### Drude plasma energy, phonon-limited resistivity at 300 K and maximum zone-centre phonon frequency without LO shift of crystals of space group P3m1 that contain palladium

For 11 crystals of space group P3m1 that contain palladium, the Drude plasma energy, phonon-limited resistivity at 300 K and maximum zone-centre phonon frequency without LO shift were computed at the PBEsol level with the unnamed code. The table gives the results.

| crystal | Drude plasma energy (eV) | resistivity from phonons at 300 K (μΩ cm) | max. phonon at Γ, no LO shift (cm⁻¹) |
|---|---|---|---|
| InAuPdSb | 5.9 | 14.92 | 183.33 |
| AuPdSnSb | 6.5 | 14.66 | 187.27 |
| AgPdSnSb | 6.3 | 14.21 | 193.75 |
| In3NiPd | 5.3 | 8.27 | 202.50 |
| In2AuPd2 | 6.4 | 10.75 | 208.02 |
| InAuPd2 | 5.5 | 11.52 | 211.51 |
| InAuPd2Sn | 6.1 | 17.02 | 213.85 |
| CuPdSnSb | 7.0 | 10.68 | 224.79 |
| InCuPd2 | 5.5 | 10.67 | 234.52 |
| CuAuPd2 | 5.7 | 5.95 | 238.03 |
| NiAuPdSn | 4.8 | 16.02 | 252.27 |

No crystal in the table exceeds the phonon-limited resistivity at 300 K of InAuPd2Sn, and none falls below that of CuAuPd2. Across the table, the phonon-limited resistivity at 300 K and the maximum zone-centre phonon frequency without LO shift vary without a clear connection.

The phonon-limited resistivity at 300 K increases throughout the series CuPdSnSb 10.68 μΩ cm, AgPdSnSb 14.21 μΩ cm, AuPdSnSb 14.66 μΩ cm, in which only one element changes down a group. The mean phonon-limited resistivity at 300 K is 9.10 μΩ cm for the 3 crystals that contain copper and 13.42 μΩ cm for the remaining ones.

Whether each of these crystals can actually be made is not settled by such calculations, and some are known only on paper.